Computed maximum shift of a host atom and outward shift of the neighbours for point defects in crystals that contain germanium

For this table we took 11 point defects in crystals that contain germanium and ran GFN1-xTB calculations in tblite to get their maximum shift of a host atom and outward shift of the neighbours.

\begin{tabular}{lrrrr}
\hline
crystal & crystal structure & defect & max. shift of a host atom (Å) & mean outward shift of neighbours (Å) \\
\hline
SiGe2Sn & P3m1 & Ge-on-Si antisite (next to 1 Ge and 3 Sn), cell of 32 atoms & 0.035 & 0.03 \\
Si3Ge4Sn3 & R3m & Ge-on-Sn antisite (next to 1 Ge and 3 Si), cell of 30 atoms & 0.157 & -0.15 \\
Ge7Sn & P3m1 & Ge vacancy (site 7 of 7), cell of 31 atoms & 0.165 & -0.11 \\
Si2Ge3Sn & P3m1 & Sn-on-Ge antisite (site 2 of 6), cell of 48 atoms & 0.183 & 0.13 \\
Si6GeSn & P-42m & Sn-on-Si antisite (next to 1 Ge, 2 Si and 1 Sn), cell of 32 atoms & 0.200 & 0.19 \\
SiGeSn & P3m1 & Si-on-Sn antisite (next to 1 Ge and 3 Si), cell of 36 atoms & 0.230 & -0.20 \\
Si8GeSn & R3m & Si vacancy (site 8 of 8), cell of 29 atoms & 0.241 & -0.09 \\
Si3Ge5 & Pmm2 & Ge vacancy (site 3 of 4), +0.75\% biaxial strain in the (100) plane, cell of 31 atoms & 0.272 & -0.10 \\
SiGe2 & C2/m & Ge vacancy (next to 2 Ge and 2 Si), +0.5\% biaxial strain in the (001) plane, cell of 35 atoms & 0.274 & -0.19 \\
Ge5Sn & Cm & Sn vacancy (site 1 of 2), cell of 35 atoms & 0.377 & -0.29 \\
Ge5C & P-62m & C vacancy, cell of 35 atoms & 0.437 & 0.44 \\
\hline
\end{tabular}

We looked for a link between maximum shift of a host atom and outward shift of the neighbours and, for these crystals, did not find a clear one. For outward shift of the neighbours, the range ran from -0.29 Å for the Sn vacancy in Ge5Sn up to 0.44 Å for the C vacancy in Ge5C.